## Calculated maximum gap near the Fermi level and outward shift of the neighbours for point defects in crystals that contain copper

This page collects calculated maximum gap near the Fermi level and outward shift of the neighbours for 9 point defects in crystals that contain copper. The calculations used PBEsol in the unnamed code.

```
crystal,crystal structure,defect,max. gap near the Fermi level (eV),mean outward shift of neighbours (Å)
Cu3AgO2,R-3m,"Ag-on-Cu antisite, cell of 24 atoms",0.7,0.2
ThRbCuS3,Cmcm,"Cu vacancy, cell of 35 atoms",2.1,0.2
LiAl10CuO16,P2/m,"O vacancy (site 1 of 6), cell of 27 atoms",1.2,0.0
Zn2InCuSe4,I-42m,"Cu-on-Se antisite, cell of 32 atoms",0.4,0.0
BaCuF4,Cmc2_1,"F vacancy (site 3 of 4), cell of 23 atoms",2.3,-0.1
Cu2WP2Cl2,–,"Cl vacancy, sheet, cell of 27 atoms",0.6,-0.1
Ti2AlCuO6,R3,"O vacancy (site 1 of 2), cell of 39 atoms",0.9,-0.2
GaCuO2,Pna2_1,"O vacancy (site 1 of 2), cell of 31 atoms",0.6,-0.2
GaCuSiSe4,I-4,"Si vacancy, cell of 34 atoms",1.0,-0.5
```

Knowing the outward shift of the neighbours tells little about the maximum gap near the Fermi level here. The maximum gap near the Fermi level ranges from 0.4 eV for the Cu-on-Se antisite in Zn2InCuSe4 to 2.3 eV for the F vacancy in BaCuF4.